## Crystals that contain zirconium: formation energy and volume per atom

The formation energy and volume per atom given here for 6 crystals that contain zirconium are computed values. They come from PBE calculations carried out with VASP. The column for mean atomic mass needs no calculation. The formula of each crystal determines it. Measured volumes are usually slightly smaller than those from PBE. The calculated densities are correspondingly slightly lower than measured ones.

| crystal | formation energy (eV/atom) | mean atomic mass (u) | volume per atom (Å³) |
|---|---|---|---|
| SrCaZr2O6 (Pmm2) | -3.25 | 40.61 | 14.6 |
| Ca2ZrTiO6 (Fm-3m) | -3.12 | 31.52 | 12.9 |
| BaSrZr2S6 (P-6m2) | -1.70 | 59.98 | 25.3 |
| ZrTi2VSi4 (Pmmm) | -0.44 | 43.78 | 15.1 |
| ScZr3GaIn (P3m1) | -0.32 | 83.86 | 21.5 |
| DyZrV2Ga2 (Amm2) | -0.22 | 82.51 | 18.1 |

The formation energy of DyZrV2Ga2 is the highest in this set, at -0.22 eV/atom. At the other end, SrCaZr2O6 has a formation energy of -3.25 eV/atom. In this table, formation energy and mean atomic mass mostly rise together. A few crystals may depart from this. Compare Ca2ZrTiO6 with SrCaZr2O6. The formation energy is -3.12 eV/atom for Ca2ZrTiO6 and -3.25 eV/atom for SrCaZr2O6. The mean atomic mass, however, is 31.52 u for Ca2ZrTiO6 and 40.61 u for SrCaZr2O6, so that of Ca2ZrTiO6 is lower.